## Table of density and mean nearest-neighbour distance for crystals that contain iodine

My calculations with vdW-DF-cx in SIESTA gave the density and mean nearest-neighbour distance of the 7 crystals that contain iodine shown in the table. I added the mean atomic mass for comparison. It is taken from the formula and is not an output of the calculations.

```
crystal   structure  density (g/cm³)  mean atomic mass (u)  mean nearest-neighbour distance (Å)
PbIF         P4/nmm            7.498                 117.7                               2.8413
SnI4           P2/c            5.580                 125.3                               2.8911
La2TeI2        R-3m            5.836                 131.8                               3.2012
SrPbPI         Pmm2            4.327                 113.2                               2.8963
BaPbPI         Pmm2            4.490                 125.6                               2.9754
Cd4IN6Cl         C2            6.659                  58.0                               1.9712
Mg2IBr3        P3m1            3.932                  69.2                               2.7578
```

At the top of the range for mean nearest-neighbour distance is La2TeI2 with 3.2012 Å, and at the bottom is Cd4IN6Cl with 1.9712 Å. In general I found that a higher mean atomic mass goes together with a larger mean nearest-neighbour distance, but not in every case. I noticed at least one case that does not fit. With 117.7 u, the mean atomic mass of PbIF is higher than the 113.2 u of SrPbPI, but the mean nearest-neighbour distance of PbIF is smaller, at 2.8413 Å against 2.8963 Å.